Calculations with PBE in the unnamed code give the outward shift of the neighbours and maximum gap near the Fermi level of the 13 point defects in crystals that contain tantalum shown in the table.

| crystal | crystal structure | defect | mean outward shift of neighbours (Å) | max. gap near the Fermi level (eV) |
|---|---|---|---|---|
| TaNbP2O10 | P4mm | Ta-on-P antisite, cell of 28 atoms | 0.282 | 3.24 |
| Lu2TaNbO8 | P2 | Ta-on-Lu antisite (site 1 of 2), cell of 24 atoms | −0.072 | 3.30 |
| YTaO4 | P2_1 | Ta-on-Y antisite, cell of 24 atoms | −0.182 | 3.44 |
| Ba2LaTaO6 | R-3 | O vacancy, cell of 29 atoms | 0.030 | 2.72 |
| YScTa2O8 | P2 | O vacancy (next to 1 Sc, 1 Ta and 1 Y), cell of 23 atoms | −0.018 | 2.93 |
| Na2TaNbO6 | R3 | Na vacancy (site 2 of 2), cell of 39 atoms | 0.089 | 2.60 |
| TaNb2BiO10 | Amm2 | O vacancy (site 3 of 6), cell of 27 atoms | 0.026 | 1.58 |
| TaNbAl2N4O2 | P1 | N vacancy (site 4 of 4), cell of 29 atoms | −0.096 | 1.53 |
| TaAlN2O | Cc | N vacancy (next to 1 Al and 2 Ta), cell of 39 atoms | −0.093 | 1.59 |
| TaRuSb | half-Heusler | Sb-on-Ru antisite, cell of 24 atoms | 0.167 | 0.24 |
| K2TaNbO6 | P4/mmm | O vacancy (next to 2 Nb), cell of 39 atoms | 0.210 | 2.02 |
| LuScTa2O8 | C2 | O vacancy (site 2 of 4), cell of 23 atoms | −0.016 | 2.32 |
| TaNbAl2O8 | Pnc2 | Ta vacancy, cell of 47 atoms | 0.167 | 1.85 |

The outward shift of the neighbours is largest for the Ta-on-P antisite in TaNbP2O10 and smallest for the Ta-on-Y antisite in YTaO4, at 0.282 Å and −0.182 Å respectively. Within this set, the outward shift of the neighbours does not follow the maximum gap near the Fermi level in any clear way. The maximum gap near the Fermi level hardly separates the Ta-on-P antisite in TaNbP2O10 (3.24 eV) from the Ta-on-Lu antisite in Lu2TaNbO8 (3.30 eV). The outward shift of the neighbours does: 0.282 Å against −0.072 Å.